## Table of volume per atom, net spin moment per atom, density and density of states near the Fermi level for crystals that contain silicon

The table lists volume per atom, net spin moment per atom, density and density of states near the Fermi level for 6 crystals that contain silicon, calculated with PBE in GPAW.

| crystal | structure | volume per atom (Å³) | net moment per atom (μB) | density (g/cm³) | DOS within 0.2 eV of the Fermi level (states/eV per atom) |
|---|---|---|---|---|---|
| ScCo4Si | P-6m2 | 13.036 | 0.694 | 6.56 | 1.16 |
| MnSi | zinc blende | 19.891 | 1.272 | 3.47 | 0.62 |
| MnSi | P6_3/mmc | 17.209 | 1.227 | 4.01 | 0.78 |
| MnNiRhSi | F-43m | 12.667 | 1.030 | 8.02 | 0.78 |
| Fe3Si | Fm-3m | 11.110 | 1.251 | 7.31 | 0.76 |
| Fe2SiGe | P2_1 | 12.005 | 0.500 | 7.34 | 0.84 |

MnSi (zinc blende) has the lowest density of states near the Fermi level in the table, at 0.62 states/eV per atom. The highest density of states near the Fermi level, 1.16 states/eV per atom, is found for ScCo4Si. Crystals with a higher density of states near the Fermi level tend to have a smaller net spin moment per atom.

Against the trend, ScCo4Si, although its density of states near the Fermi level (1.16 states/eV per atom) is higher than that of Fe2SiGe (0.84 states/eV per atom), has a net spin moment per atom of 0.694 μB, which is larger than the 0.500 μB of Fe2SiGe. Mean density of states near the Fermi level: 0.73 states/eV per atom for the 3 crystals that contain manganese, 0.92 states/eV per atom for the rest.